This table gives band gap, Debye temperature and effective electron mass for 12 crystals that contain strontium, all values calculated with PBEsol in Quantum ESPRESSO.

```
crystal        structure  band gap (eV)  elastic Debye temperature (K)  electron mass (mₑ)
SrWS4             I4_1/a           1.08                            186                 0.9
NaSrSb      half-Heusler           1.56                            201                 0.2
Sr3Te2Se           P-6m2           1.76                            215                 0.5
SrMgTe2             R-3m           1.61                            229                 0.4
Sr3PbSe4           Pm-3m           1.27                            239                 0.2
NaSrAs      half-Heusler           1.27                            242                 0.2
Sr4Se3S            Pm-3m           2.09                            281                 0.4
Sr2CaSe3           P-3m1           1.96                            285                 0.4
SrCa2P2            P-3m1           1.54                            322                 0.7
SrCdF4              R-3m           4.06                            327                 0.5
Sr3Al2O6          I4/mmm           2.08                            551                 0.6
BaSrZrTiO6         F-43m           2.40                            581                 0.6
```

BaSrZrTiO6 has the highest Debye temperature in the table, at 581 K, and SrWS4 the lowest, at 186 K. Band gap and Debye temperature tend to rise together, a larger band gap mostly going with a higher Debye temperature. The tendency does not hold for Sr3Te2Se and NaSrAs: the band gap of Sr3Te2Se is larger (1.76 eV against 1.27 eV), while its Debye temperature is lower (215 K against 242 K). The tendency likewise fails for NaSrSb and Sr3PbSe4, since NaSrSb combines the larger band gap, 1.56 eV against 1.27 eV, with a lower Debye temperature, 201 K against 239 K. Measured band gaps are usually larger than those obtained with PBEsol.